Calculated mean nearest-neighbour distance, formation energy and lattice parameter b for crystals of space group P2/m that contain nitrogen

This brief covers 10 crystals of space group P2/m that contain nitrogen. Their mean nearest-neighbour distance, formation energy and lattice parameter b were calculated with PBEsol, run in VASP.

\begin{tabular}{lrrr}
\hline
crystal & mean nearest-neighbour distance (Å) & formation energy (eV/atom) & b (Å) \\
\hline
Ti7MoN8 & 2.09 & -1.77 & 2.9798 \\
YAl5N6 & 2.04 & -1.31 & 2.9802 \\
ScAl5In2N8 & 2.08 & -0.99 & 3.0136 \\
ZrTiCr2N4 & 2.08 & -1.24 & 3.0648 \\
YSc2Al3N6 & 2.06 & -1.44 & 3.0829 \\
TaNb7N8 & 2.16 & -1.20 & 3.0857 \\
YScAl2N4 & 2.14 & -1.51 & 3.1171 \\
Hf3Mo3CN5 & 2.14 & -1.07 & 3.1207 \\
AlIn5N6 & 2.23 & -0.04 & 3.2227 \\
Y2Sc2AlInN6 & 2.26 & -1.37 & 3.2772 \\
\hline
\end{tabular}

On the whole, the mean nearest-neighbour distance rises with the lattice parameter b. Compare YSc2Al3N6 with Ti7MoN8: the lattice parameter b is 3.0829 Å against 2.9798 Å, so larger for YSc2Al3N6, while the mean nearest-neighbour distance of YSc2Al3N6 is smaller, 2.06 Å against 2.09 Å. The largest mean nearest-neighbour distance belongs to Y2Sc2AlInN6 and the smallest mean nearest-neighbour distance to YAl5N6.